### Calculated volume per atom, formation energy and maximum zone-centre phonon frequency without LO shift of crystals of space group Pmm2

Scope: 9 crystals of space group Pmm2. Quantities: volume per atom, formation energy and maximum zone-centre phonon frequency without LO shift. Method: MACE-MPA-0, run in MACE. No calculation is needed for the mean atomic mass, which follows from the formula.

\begin{tabular}{lrrrr}
\hline
crystal & mean atomic mass (u) & volume per atom (Å³) & formation energy (eV/atom) & max. phonon at Γ, no LO shift (cm⁻¹) \\
\hline
Sr2HfPbO6 & 65.7 & 15.1 & -2.64 & 695 \\
KScSn2O6 & 41.7 & 14.0 & -2.12 & 696 \\
YSc6AlN8 & 31.1 & 11.6 & -1.76 & 641 \\
YSc6GaN8 & 33.8 & 11.7 & -1.64 & 615 \\
YSc6InN8 & 36.6 & 12.1 & -1.62 & 599 \\
Ti2NbCo8Cu & 60.3 & 12.4 & -0.17 & 358 \\
CuPd3Sn2Bi2 & 129.8 & 21.8 & -0.16 & 181 \\
Mg2CdPb & 92.1 & 24.3 & -0.05 & 181 \\
InSbAsP & 85.6 & 23.3 & 0.04 & 158 \\
\hline
\end{tabular}

As a rule, the mean atomic mass is higher for the crystals whose volume per atom is larger. The tendency does not hold for KScSn2O6 and Ti2NbCo8Cu. Although KScSn2O6 has the larger volume per atom, 14.0 Å³ against 12.4 Å³, its mean atomic mass of 41.7 u is lower than the 60.3 u of Ti2NbCo8Cu.